# Crystals that contain antimony: formation energy and effective electron mass

The formation energy and effective electron mass listed here for 9 crystals that contain antimony are calculated values. We obtained them with MS2 in VASP 6.6.1. These results do not establish that every crystal in the set can be made, and some of them exist only on paper.

| crystal | formation energy (eV/atom) | electron mass (mₑ) |
|---|---|---|
| In4SbP3 (P-43m) | −0.14 | 0.04 |
| Al3InSbP3 (Pmm2) | −0.44 | 0.31 |
| TaSbO5 (P2/m) | −2.18 | 0.29 |
| Al3Ga2Sb4As (Imm2) | −0.24 | 0.12 |
| Al3SbAsP (Cm) | −0.49 | 0.33 |
| AlGaSbAs (R3m) | −0.31 | 0.23 |
| Al2BSb2As (P3m1) | −0.02 | 0.17 |
| Ca2Cd2SbAsI2 (Fmm2) | −0.68 | 0.22 |
| Li2TaSbO6 (P4/m) | −2.22 | 0.37 |

As a rule, the formation energy is lower where the effective electron mass is larger. This is a tendency, not a strict law. Compare Al3InSbP3 with Ca2Cd2SbAsI2. Although Al3InSbP3 has the larger effective electron mass (0.31 mₑ, against 0.22 mₑ), its formation energy of −0.44 eV/atom is higher than the −0.68 eV/atom of Ca2Cd2SbAsI2. Of the crystals listed, Li2TaSbO6 has the largest effective electron mass (0.37 mₑ) and In4SbP3 the smallest (0.04 mₑ).